We calculated the density, volume per atom and formation energy of 8 crystals that contain phosphorus with r2SCAN as implemented in the unnamed plane-wave code, and the table that follows reports the values obtained. The mean atomic mass listed for each crystal follows from its formula alone and does not come from the calculations.

```
crystal,structure,mean atomic mass (u),density (g/cm³),volume per atom (Å³),formation energy (eV/atom)
Ga6Sb2As3P,P3m1,76.5,6.289,20.190,-0.0189
GaInBiP,R3m,106.1,6.154,28.638,-0.1870
Cd2Ge2Sb3P,C2,95.8,5.481,29.020,-0.0340
GaIn2P3,P3m1,65.4,4.540,23.913,-0.3904
Ba3Na3BiP2,P-6,83.5,4.416,31.415,-0.9471
Al4In3As4P3,R3m,60.4,4.165,24.061,-0.5162
Al4SbPS3,P-6m2,39.6,3.183,20.688,-0.4339
K4CdP2,R-3m,47.2,2.174,36.088,-0.4737
```

Crystals with a higher density tend to have a higher mean atomic mass as well, although the trend is not strict. One pair that departs from this trend is Ga6Sb2As3P and Cd2Ge2Sb3P. Although the density of Ga6Sb2As3P is higher (6.289 g/cm³ compared with 5.481 g/cm³), its mean atomic mass of 76.5 u is lower than the 95.8 u found for Cd2Ge2Sb3P. The comparison of Cd2Ge2Sb3P and Ga6Sb2As3P shows that heavier atoms do not by themselves mean a higher density. The atoms of Cd2Ge2Sb3P take up more room, 29.020 Å³ against 20.190 Å³ per atom, and since density is mean atomic mass over volume per atom, this makes Cd2Ge2Sb3P the less dense crystal. Of all the crystals listed, Ga6Sb2As3P shows the highest density (6.289 g/cm³) and K4CdP2 the lowest (2.174 g/cm³). Averaged over the 3 crystals that contain gallium, the density comes to 5.661 g/cm³, compared with 3.884 g/cm³ for the others.